### Elastic constant C33 and volume per atom for crystals of three elements

The calculations covered 10 crystals of three elements. They were done in UPET 0.3.1 with PET-OMat-S. The table records the elastic constant C33 and volume per atom for each.

\begin{tabular}{lrrr}
\hline
crystal & structure & C33 (GPa) & volume per atom (Å³) \\
\hline
CdNiSe2 & R3m & 81 & 23.8 \\
NiAg2Sn & P3m1 & 130 & 18.1 \\
Co6Cu5Ru3 & P3m1 & 306 & 12.0 \\
Al8P3N5 & P3m1 & 239 & 13.8 \\
FeCu3Si4 & R3 & 179 & 12.4 \\
Ni7Si2Ge2 & P3m1 & 257 & 12.0 \\
HfTaFe4 & P6\_3mc & 233 & 13.5 \\
Ni2IrSi6 & P-3m1 & 227 & 14.1 \\
CoCu3N & R3m & 200 & 11.6 \\
Cd4HgSe5 & R3m & 72 & 30.1 \\
\hline
\end{tabular}

The elastic constant C33 was highest for Co6Cu5Ru3 (306 GPa) and lowest for Cd4HgSe5 (72 GPa). A larger volume per atom generally went with a lower elastic constant C33. This was a tendency, not a strict rule. An exception appeared with Al8P3N5. Its volume per atom of 13.8 Å³ exceeded the 11.6 Å³ of CoCu3N. Its elastic constant C33 of 239 GPa was nonetheless higher than that of CoCu3N, which was 200 GPa.